# Calculated net spin moment per atom outside the frozen 4f shells, formation energy and volume per atom of crystals of space group R3m

Below are 10 crystals of space group R3m with their net spin moment per atom outside the frozen 4f shells, formation energy and volume per atom. The values come from calculations with PBE, run in VASP. The mean atomic mass needs no calculation. The formula alone fixes it.

```
crystal       mean atomic mass (u)  net moment per atom, without frozen 4f (μB)  formation energy (eV/atom)  volume per atom (Å³)
SmYFe17                       62.6                                        2.047                        0.01                 13.58
TbTmFe17                      67.2                                        1.983                       -0.01                 13.31
NdHoMn7Co10                   67.5                                        1.147                        0.01                 12.97
NdSmFe4Co13                   67.6                                        1.498                       -0.07                 13.11
Sm2Fe4Co13                    67.9                                        1.498                       -0.08                 13.04
Ho2Fe4Co13                    69.4                                        1.498                       -0.11                 12.77
DyCd3Fe8                      78.9                                        1.532                        0.13                 15.04
Ho2Mn5Co6Rh6                  82.9                                        0.759                       -0.20                 14.04
Sm4ScCo5Ge5                   86.9                                        0.000                       -0.39                 20.16
ErHf4Mn5Sn5                  116.6                                        1.045                        0.04                 21.54
```

The net spin moment per atom outside the frozen 4f shells is largest for SmYFe17 (2.047 μB) and smallest for Sm4ScCo5Ge5 (0.000 μB). The net spin moment per atom outside the frozen 4f shells and the mean atomic mass tend to run opposite. A larger net spin moment per atom outside the frozen 4f shells usually comes with a lower mean atomic mass. This does not hold for DyCd3Fe8 and NdHoMn7Co10. DyCd3Fe8 has the larger net spin moment per atom outside the frozen 4f shells of the two, 1.532 μB against 1.147 μB. Its mean atomic mass of 78.9 u is higher than the 67.5 u of NdHoMn7Co10.